### Calculated mean nearest-neighbour distance and surface energy for films that contain silver

The values in the following table are the mean nearest-neighbour distance and surface energy of 14 films that contain silver. I obtained them from r2SCAN calculations carried out in the unnamed code.

```
crystal,crystal structure,film,mean nearest-neighbour distance (Å),surface energy (J/m²)
Ag2SnTe2Se(010),Cmc2_1,6.7 Å,2.680,0.2
KAgSb2S4(100),C2,10.2 Å,2.531,0.2
CuAgSn(001),I4/mmm,6.4 Å,2.684,0.5
Ag2CO3(001),P2_1/m,14.8 Å,1.576,0.5
Cd2Ag3BiO6(010),C2/m,15.2 Å,2.108,0.6
BeAg2SnSe4(100),I-4,8.8 Å,2.357,0.7
LiAg(110),CsCl type,6.7 Å,2.656,0.7
BaAgP(11-20),P6_3/mmc,6.6 Å,2.729,0.9
Mg2ZnAg(110),Heusler,7.0 Å,2.824,0.9
AlAg8(100),I4/mmm,12.8 Å,2.815,1.1
ZnCuAgPt(110),Pmm2,6.7 Å,2.609,1.2
TiAlAg2(110),P4/mmm,4.2 Å,2.671,1.3
Sc2Nb2AgAu(010),Cm,7.6 Å,2.735,1.6
CoAgO2(11-20),R-3m,5.7 Å,1.897,1.6
```

No crystal here exceeds the mean nearest-neighbour distance of Mg2ZnAg(110), which is 2.824 Å, and none falls below that of Ag2CO3(001), which is 1.576 Å. In this table the mean nearest-neighbour distance and the surface energy show no clear relation.